What follows is a table of 11 crystals that contain calcium together with their volume per atom, maximum zone-centre phonon frequency without LO shift and minimum optical phonon frequency, each value calculated with MACE-MPA-0 in MACE.

```
crystal     structure  volume per atom (Å³)  max. phonon at Γ, no LO shift (cm⁻¹)  min. optical phonon at Γ (cm⁻¹)
CaLi2SiO4      P3_121                 11.15                                   943                            97.83
CaMgO4         P2_1/c                 11.56                                   811                           120.33
SrCaScIrO6      F-43m                 12.95                                   796                          -175.94
CaTeO4         P6_222                 19.01                                   795                           -37.84
BaCaSn2O6          Pm                 14.20                                   713                           -74.61
BaCaV2O6        P-6m2                 13.61                                   671                          -171.53
Ca2MgZn2O5        R3m                 14.68                                   571                            32.48
RbCaScN2        P-4m2                 23.93                                   499                           -58.26
Ca2ZnCdO4        Pmm2                 12.97                                   478                          -134.41
CaCoSO           Cmcm                 16.25                                   337                          -108.38
Ca2PbP2         P-4m2                 26.93                                   234                            78.09
```

The largest volume per atom in this set belongs to Ca2PbP2 (26.93 Å³), and the smallest volume per atom belongs to CaLi2SiO4 (11.15 Å³). In general, a higher maximum zone-centre phonon frequency without LO shift goes along with a smaller volume per atom in these crystals, with some exceptions. One exception is CaTeO4 compared with Ca2ZnCdO4. Although the maximum zone-centre phonon frequency without LO shift of CaTeO4 is higher, at 795 cm⁻¹ against 478 cm⁻¹, its volume per atom of 19.01 Å³ is larger than the 12.97 Å³ of Ca2ZnCdO4. Frequencies in the table that carry a negative sign are imaginary frequencies, and their presence shows that this form of the structure is not stable.